Here are density, formation energy, effective electron mass and volume per atom for 7 crystals that contain titanium. None of these are measured. They were calculated with r2SCAN+rVV10 in the unnamed code.

<table>
<tr><th>crystal</th><th>structure</th><th>density (g/cm³)</th><th>formation energy (eV/atom)</th><th>electron mass (mₑ)</th><th>volume per atom (Å³)</th></tr>
<tr><td>SrHfTiPbO6</td><td>Pmmm</td><td>7.925</td><td>−3.132</td><td>0.8</td><td>12.932</td></tr>
<tr><td>TiGeO3</td><td>cubic perovskite</td><td>4.921</td><td>−2.166</td><td>0.3</td><td>11.371</td></tr>
<tr><td>SrTiAl2O6</td><td>P4/mmm</td><td>4.869</td><td>−2.953</td><td>1.0</td><td>9.735</td></tr>
<tr><td>Y2TiSiO7</td><td>Cm</td><td>4.017</td><td>−3.595</td><td>3.0</td><td>13.745</td></tr>
<tr><td>TiSi3Sn2O12</td><td>P2</td><td>3.613</td><td>−2.547</td><td>0.8</td><td>14.338</td></tr>
<tr><td>TiSiS4</td><td>P-4m2</td><td>2.554</td><td>−1.016</td><td>1.8</td><td>22.123</td></tr>
<tr><td>TiSiO4</td><td>P6_3mc</td><td>1.900</td><td>−3.094</td><td>2.9</td><td>20.390</td></tr>
</table>

Compare volume per atom and density. In most cases, the crystal with the larger volume per atom has the lower density. Compare SrHfTiPbO6 with SrTiAl2O6. SrHfTiPbO6 has the larger volume per atom: 12.932 Å³ against 9.735 Å³. Its density is higher, though: 7.925 g/cm³ against 4.869 g/cm³. Why is SrHfTiPbO6 denser than SrTiAl2O6? Its atoms take up more room, but they are heavier: 61.72 u on average, against 28.54 u. Density is mean atomic mass divided by volume per atom. The higher mass more than makes up for the larger volume. 4 crystals here contain silicon. Their mean volume per atom is 17.649 Å³. For the others, it is 11.346 Å³. The volume per atom ranges from 9.735 Å³ for SrTiAl2O6 to 22.123 Å³ for TiSiS4.